### Young's modulus and effective electron mass for a set of crystals of four elements

The following table summarises the Young's modulus and effective electron mass of 7 crystals of four elements, each calculated with PBE as implemented in the unnamed plane-wave code.

| crystal | structure | Young's modulus (GPa) | electron mass (mₑ) |
|---|---|---|---|
| LuGaIn2O6 | P-6m2 | 142 | 0.20 |
| Zn6Te3Se2S | P31m | 62 | 0.09 |
| Cs3KPt2C4 | P3m1 | 37 | 0.38 |
| Ga3InCd2O8 | R-3m | 140 | 0.17 |
| MgZnCd2S4 | Amm2 | 42 | 0.19 |
| Cs2Pb2IBr5 | I4/mmm | 20 | 0.21 |
| SiGe2Pb3C6 | P31m | 213 | 0.07 |

Looking down the table, one sees that the effective electron mass mostly runs opposite to the Young's modulus: crystals with a higher Young's modulus usually have a smaller effective electron mass. LuGaIn2O6 is an exception to this trend: its Young's modulus is higher than that of Zn6Te3Se2S (142 GPa against 62 GPa), yet its effective electron mass is larger (0.20 mₑ against 0.09 mₑ). The Young's modulus is highest for SiGe2Pb3C6 (213 GPa) and lowest for Cs2Pb2IBr5 (20 GPa).